Band gaps of crystals that contain gallium

This table covers 12 crystals that contain gallium. The columns give band gaps, calculated with HSE06@PBE in GPAW 26.7.0. These calculations start from structures relaxed with another method, rVV10. The mean atomic mass is not a calculated result. It follows from the formula.

```
crystal,mean atomic mass (u),band gap (eV)
AlGaB2N4 (Pmm2),21.8,3.81
AlGa2B2N5 (Imm2),25.8,4.18
AlGa2N3 (Fmm2),34.7,2.10
Ga2B2AsN3 (Pmm2),34.8,1.81
Ga2Ge2O5 (P-3m1),40.5,1.52
GaN (P6_3/mmc),41.9,2.30
AlGa4InN6 (Cmm2),42.1,1.66
GaP (P6_3/mmc),50.3,1.23
AlGaB2As4 (Pmm2),52.3,1.45
GaAsP2Se6 (R3),68.0,1.06
Ga4TeSeS2 (P3m1),68.7,0.95
Ga4TeSe3 (P3m1),80.4,0.84
```

- The band gap is largest for AlGa2B2N5 (4.18 eV) and smallest for Ga4TeSe3 (0.84 eV).
- Where the mean atomic mass is higher, the band gap is mostly smaller.
- Compare GaN and Ga2B2AsN3. For GaN, the mean atomic mass is 41.9 u, for Ga2B2AsN3 it is 34.8 u. So the mean atomic mass of GaN is higher. But the band gap of GaN, 2.30 eV, is larger than that of Ga2B2AsN3, 1.81 eV.
- The mean band gap is 2.64 eV for the 6 crystals that contain nitrogen. It is 1.18 eV for the rest.